Crystals that contain chlorine: calculated band gaps

Below, 8 crystals that contain chlorine are listed together with their band gaps, which were obtained from PBE+SOC calculations in SIESTA 5.4.2. All calculations were performed on structures previously relaxed with PBEsol. The mean atomic mass in the table is not a result of the calculations but follows from the formula.

```
crystal         structure  mean atomic mass (u)  band gap (eV)
CuCl          zinc blende                  49.5            1.1
Cu4BrCl3            P-43m                  55.1            1.0
Cu2BrCl             P-4m2                  60.6            1.0
Cu4Br3Cl            P-43m                  66.2            1.0
Cs2Pb2Br3Cl3         P4mm                 102.6            0.7
Cs2Pb2Br3Cl3         Pmmm                 102.6            0.6
Cs2Pb2Br3Cl3        P-4m2                 102.6            0.6
ZnCdAsCl              R3m                  72.0            0.0
```

The smallest band gap was calculated for ZnCdAsCl and the largest for CuCl, with values of 0.0 eV and 1.1 eV respectively. Crystals with a higher mean atomic mass tend to have a smaller band gap. An exception is found in Cs2Pb2Br3Cl3 (P4mm) and ZnCdAsCl: the mean atomic mass of Cs2Pb2Br3Cl3 (P4mm) is higher (102.6 u against 72.0 u), yet its band gap is larger (0.7 eV against 0.0 eV). For the 4 entries that contain copper, the mean band gap comes to 1.0 eV. The other entries give a mean of 0.5 eV.